Calculated density and mean nearest-neighbour distance of crystals of space group Amm2 that contain oxygen

The table lists the density and mean nearest-neighbour distance of 15 crystals of space group Amm2 that contain oxygen, which we calculate with MACE-MPA-0 in MACE. We take the mean atomic mass directly from the formula, not from the calculations.

```
crystal       mean atomic mass (u)  density (g/cm³)  mean nearest-neighbour distance (Å)
NaLaHf2O6                       61            7.322                               2.1434
Sr2ZrHfO6                       54            6.171                               2.1796
BaSrHf2O6                       68            7.769                               2.2133
Ti5VO10                         28            3.925                               1.9270
ZrHfNb2O8                       49            7.220                               2.0615
CrWO6                           41            4.997                               1.7325
Zr3HfO8                         48            6.889                               2.0790
KHf2BiO6                        70            8.020                               2.1473
KTiSn2O6                        42            3.482                               2.0255
K2TaVO6                         41            5.222                               2.0136
Sr2ScNbO6                       41            4.869                               2.1153
Cu4Hg2GeSnO8                    61            7.356                               1.9440
ZrHfPb2O6                       78            8.709                               2.1528
IrMoO5                          53            6.412                               1.9112
Sr2HfPbO6                       66            7.247                               2.1792
```

The largest value of the mean nearest-neighbour distance belongs to BaSrHf2O6 (2.2133 Å) and the smallest to CrWO6 (1.7325 Å). In most cases a higher mean atomic mass comes with a larger mean nearest-neighbour distance. A comparison of Cu4Hg2GeSnO8 and Sr2ScNbO6 runs against this tendency. Cu4Hg2GeSnO8 has the higher mean atomic mass of the two (61 u against 41 u), while its mean nearest-neighbour distance (1.9440 Å) is smaller than that of Sr2ScNbO6 (2.1153 Å).